### Calculated density of states near the Fermi level and work function of films with (10-10) faces

Using r2SCAN in VASP, we obtain the density of states near the Fermi level and work function of 10 films with (10-10) faces. The table below lists the results. We use crystal structures that were relaxed beforehand with PBEsol.

```
crystal              crystal structure                     film  DOS within 0.2 eV of the Fermi level (states/eV per atom)  work function (eV)
Sr5Mg(10-10)                       R32                    6.0 Å                                                        1.2                 2.5
La(10-10)                          hcp                    6.3 Å                                                        1.9                 3.0
Y(10-10)                           hcp                    6.2 Å                                                        1.4                 3.3
ZrRuP(10-10)                     P-62m                   16.7 Å                                                        0.6                 3.5
RhPb(10-10)                     P6/mmm                   16.4 Å                                                        0.5                 4.1
CuAuSb2(10-10)                   P-3m1                    3.7 Å                                                        0.2                 4.1
Ba2TiMnTeSe5(10-10)                  –  12 Å, Te at the surface                                                        0.3                 4.2
TiWGe(10-10)                     P-62m                   18.2 Å                                                        0.7                 4.3
PtSn(10-10)                          –   7 Å, Sn at the surface                                                        0.4                 4.4
IrSn(10-10)                  NiAs type                   13.8 Å                                                        0.4                 4.5
```

IrSn(10-10) has the largest work function in the table, 4.5 eV, and Sr5Mg(10-10) has the smallest, 2.5 eV. Where the density of states near the Fermi level is higher, the work function is mostly smaller. The tendency does not hold for TiWGe(10-10) and CuAuSb2(10-10). With 0.7 states/eV per atom against 0.2 states/eV per atom, TiWGe(10-10) has the higher density of states near the Fermi level, yet its work function is larger: 4.3 eV against 4.1 eV.